For 14 crystals of space group Fm-3m, I calculated the volume per atom and refractive index with LDA in VASP. The results are in the table below.

| crystal | volume per atom (Å³) | long-wavelength refractive index |
|---|---|---|
| Sr2ZrTiO6 | 12.6 | 2.31 |
| Ba2ZrPbO6 | 14.7 | 2.26 |
| Ba2TiSnO6 | 13.0 | 2.30 |
| Ba2ScTaO6 | 13.5 | 2.25 |
| Ba2ZrTiO6 | 13.3 | 2.38 |
| BaCaLi2H6 | 10.4 | 2.37 |
| Rb2TeBr6 | 31.5 | 2.21 |
| K2SiF6 | 13.1 | 1.42 |
| BaSrTi2O6 | 11.9 | 2.57 |
| Ba2ZrSnO6 | 14.1 | 2.15 |
| Sr2ZrPdO6 | 12.5 | 2.48 |
| SrHf2PbO6 | 13.5 | 2.36 |
| SrTi2PbO6 | 11.6 | 2.74 |
| Cs2NaYF6 | 16.9 | 1.56 |

The refractive index is highest for SrTi2PbO6 and lowest for K2SiF6, at 2.74 and 1.42. Crystals with a higher refractive index tend, on the whole, to have a smaller volume per atom. For Ba2ZrPbO6 and K2SiF6 the tendency is reversed. The refractive index is 2.26 for Ba2ZrPbO6 and 1.42 for K2SiF6, while the volume per atom is 14.7 Å³ and 13.1 Å³, so that the volume per atom of Ba2ZrPbO6 is larger despite its higher refractive index. Comparing Ba2ZrTiO6 with Sr2ZrTiO6 gives a further counterexample: the refractive index is 2.38 for Ba2ZrTiO6 and 2.31 for Sr2ZrTiO6, whereas the volume per atom is 13.3 Å³ for Ba2ZrTiO6 and 12.6 Å³ for Sr2ZrTiO6, so the volume per atom of Ba2ZrTiO6 is larger despite its higher refractive index. Ba2ScTaO6 and Rb2TeBr6 have nearly the same refractive index (2.25 and 2.21) but clearly different values of volume per atom (13.5 Å³ and 31.5 Å³). Averaged over the 10 crystals that contain oxygen, the refractive index is 2.38. For the remaining crystals it is 1.89.